# Computed substitution energy and distance to the site's neighbours across germanium-doped crystals

This brief covers 16 germanium-doped crystals. Their substitution energy and distance to the site's neighbours were calculated with PET-OMAD-S, run in UPET.

| crystal | crystal structure | defect | substitution energy (eV) | mean distance to neighbours (Å) |
|---|---|---|---|---|
| TiAlCu2 | Heusler | Ge-doped, cell of 32 atoms | 0.68 | 2.62 |
| SiC | zinc blende | Ge-doped, cell of 32 atoms | 1.37 | 1.95 |
| NbN | WC type | Ge-doped, cell of 36 atoms | 4.01 | 2.34 |
| MgHfP2 | R-3m | Ge-doped, cell of 28 atoms | 1.85 | 2.70 |
| Ag2CO3 | P2_1/m | Ge-doped, cell of 36 atoms | 0.25 | 1.73 |
| B2SbAs | P-4m2 | Ge-doped, cell of 32 atoms | −0.28 | 2.09 |
| Al2Ni | CdI2 type | Ge-doped, cell of 27 atoms | 0.32 | 2.45 |
| Ga2BP3 | Pm | Ge-doped, cell of 24 atoms | 0.67 | 2.30 |
| InPt7 | Fm-3m | Ge-doped, cell of 32 atoms | 0.19 | 2.76 |
| In4CdSb4S | R3m | Ge-doped, cell of 30 atoms | 0.88 | 2.60 |
| La3Al11 | Immm | Ge-doped, cell of 28 atoms | −0.35 | 3.06 |
| MgCu2SiS4 | Pmn2_1 | Ge-doped, cell of 32 atoms | 0.91 | 2.24 |
| CsBi2 | cubic Laves | Ge-doped, cell of 24 atoms | 0.81 | 3.24 |
| TiO2 | P4_2/mnm | Ge-doped, cell of 24 atoms | 4.34 | 1.91 |
| In3Sb2As | P-3m1 | Ge-doped, cell of 24 atoms | 0.50 | 2.85 |
| GaIn3O6 | R3 | Ge-doped, cell of 40 atoms | 0.77 | 1.95 |

Ge-doped TiO2 has the highest substitution energy (4.34 eV), while Ge-doped La3Al11 has the lowest substitution energy (−0.35 eV). The data show no evident relation between the substitution energy and the distance to the site's neighbours.

Energies are given for neutral defects, taking the pure elements as the source and sink of atoms.